Calculations with r2SCAN+D3(BJ) in the unnamed code give the volume per atom and shear modulus of the 7 crystals that contain bromine collected in the table.

| crystal | structure | volume per atom (Å³) | shear modulus (GPa) |
|---|---|---|---|
| CuH12C4Br2N20 | P4nc | 10.6 | 5 |
| Na6CdBr8 | Fm-3m | 26.9 | 13 |
| ThCa2HfBr12 | Pmm2 | 28.4 | 12 |
| HgH4C3Br2N | P-1 | 15.2 | 5 |
| LiAsBr4 | C2/m | 26.4 | 10 |
| CaHfBr6 | Pmma | 27.2 | 12 |
| ThCaBr6 | Pmma | 29.2 | 12 |

The volume per atom ranges from 10.6 Å³ for CuH12C4Br2N20 to 29.2 Å³ for ThCaBr6. Crystals with a larger volume per atom mostly have a higher shear modulus as well. The tendency has exceptions. One is ThCa2HfBr12, which has a larger volume per atom than Na6CdBr8 (28.4 Å³ against 26.9 Å³) but a shear modulus of 12 GPa, lower than the 13 GPa of Na6CdBr8. The mean volume per atom is 28.3 Å³ for the 3 crystals that contain calcium and 19.8 Å³ for the rest of the table.